Poisson's ratio, elastic constant C11 and shear modulus calculated for crystals of two elements

The Poisson's ratio, elastic constant C11 and shear modulus of 9 crystals of two elements are listed in the table below. All values were calculated at the WC level with Quantum ESPRESSO.

| crystal | Poisson's ratio | C11 (GPa) | shear modulus (GPa) |
|---|---|---|---|
| ScN (rock salt) | 0.19 | 428.6 | 166.8 |
| GaN (rock salt) | 0.23 | 351.8 | 152.1 |
| YP (rock salt) | 0.22 | 221.9 | 62.2 |
| Al3Rh (Cu3Au type) | 0.35 | 214.9 | 48.7 |
| LaS (rock salt) | 0.29 | 219.4 | 43.4 |
| PbSe (rock salt) | 0.27 | 140.3 | 30.4 |
| HgS (zinc blende) | 0.38 | 70.0 | 15.1 |
| HgSe (zinc blende) | 0.38 | 60.8 | 13.8 |
| HgTe (zinc blende) | 0.35 | 52.2 | 13.7 |

The mean Poisson's ratio amounts to 0.24 for the 5 crystals that have the rock-salt structure and to 0.36 for the others. A higher Poisson's ratio is generally accompanied by a lower elastic constant C11, although the trend is not strict. Contrary to this tendency, HgS has a higher Poisson's ratio than HgTe (0.38 against 0.35), while its elastic constant C11 is higher (70.0 GPa against 52.2 GPa).